Minimum direct gap and formation energy for a set of crystals of three elements

Here 7 crystals of three elements are compared by their minimum direct gap and formation energy, each value calculated with PBEsol as implemented in SIESTA 5.4.2.

| crystal | structure | minimum direct gap (eV) | formation energy (eV/atom) |
|---|---|---|---|
| Ba2Hf7S16 | R-3 | 1.71 | -1.7609 |
| Sc3InN4 | Cmmm | 0.69 | -1.7272 |
| Mg2Ni3O8 | P6_3mc | 0.35 | -1.4084 |
| Na2SO | P31m | 1.50 | -1.1598 |
| NaTaO3 | P4/mbm | 2.54 | -2.8123 |
| Sr3SbP | Pmm2 | 0.27 | -0.9180 |
| La2Br3Cl3 | P-6 | 3.44 | -2.4758 |

Next, set formation energy against minimum direct gap. On the whole, the crystals with a higher formation energy are those with a smaller minimum direct gap. Compare Na2SO with Sc3InN4. With -1.1598 eV/atom against -1.7272 eV/atom, Na2SO has the higher formation energy, and still its minimum direct gap is larger: 1.50 eV against 0.69 eV. At the top of the range stands La2Br3Cl3, with a minimum direct gap of 3.44 eV. At the bottom stands Sr3SbP, with 0.27 eV.